# Table: band gap and mean nearest-neighbour distance of crystals that contain nitrogen

Here are band gap and mean nearest-neighbour distance for 14 crystals that contain nitrogen. None of these are measured. They were calculated with LDA in CP2K 2026.2. Note on the mass column: it is taken from the formula, not from the calculations.

```
crystal	structure	mean atomic mass (u)	band gap (eV)	mean nearest-neighbour distance (Å)
ZnCN2	I-42d	26	3.60	1.405
Al3Ga2InN6	P1	35	2.53	1.901
Ge2SiN4	Imma	33	2.40	1.875
Ge2SiN4	spinel	33	1.77	1.839
InAlN2	Pca2_1	42	1.71	1.939
Ge2SnN4	Imma	46	1.16	1.940
Zr3TiN4O2	Amm2	41	1.08	1.945
GaSb3N4	P-43m	61	0.00	2.101
Zr2CN	Pnnm	52	0.00	2.281
Ga4B2P3N3	P3m1	36	0.00	1.959
AlIn3N4	Pmm2	53	0.00	1.975
MgCdPb2N4	I-4	76	0.00	2.122
YIn3N4	Pm-3m	61	0.00	2.343
Ga4AsN3	P-43m	49	0.00	2.042
```

Compare mean nearest-neighbour distance and band gap. In most cases, the crystal with the larger mean nearest-neighbour distance has the smaller band gap. Compare Al3Ga2InN6 with Ge2SiN4 (spinel). Al3Ga2InN6 has the larger mean nearest-neighbour distance: 1.901 Å against 1.839 Å. Its band gap is larger, though: 2.53 eV against 1.77 eV. The mean nearest-neighbour distance ranges from 1.405 Å for ZnCN2 to 2.343 Å for YIn3N4.